# Calculated band gap and effective hole mass of single layers

The following table reports calculated band gap and effective hole mass for 11 single layers. The calculations were made with PBEsol, and VASP was used throughout.

```
crystal,band gap (eV),hole mass (mₑ)
AlN,2.975,1.471
Ge5SnSe3O3,1.470,0.729
AgBiP2Se6,1.407,0.880
W2MoTe3Se2S,1.404,0.551
Hf2SnS5O,1.085,0.332
Pb8Te3SeS4,1.054,0.268
Ge2Bi2Te5,0.853,0.507
HgSbSe2S,0.759,0.258
Ga2Sb2Te2SeS3,0.636,0.243
Sn6TeSe10S,0.547,0.373
ScBCO,0.394,0.398
```

As a rule, the band gap and the effective hole mass rise together in this table, although individual crystals may depart from this. Compare Pb8Te3SeS4 and ScBCO: the band gap is larger for Pb8Te3SeS4 (1.054 eV against 0.394 eV), whereas the effective hole mass of Pb8Te3SeS4 is smaller (0.268 mₑ against 0.398 mₑ). This does not follow the tendency. The mean effective hole mass is 0.338 mₑ for the 6 crystals that contain sulfur, as against 0.797 mₑ for the rest of the table.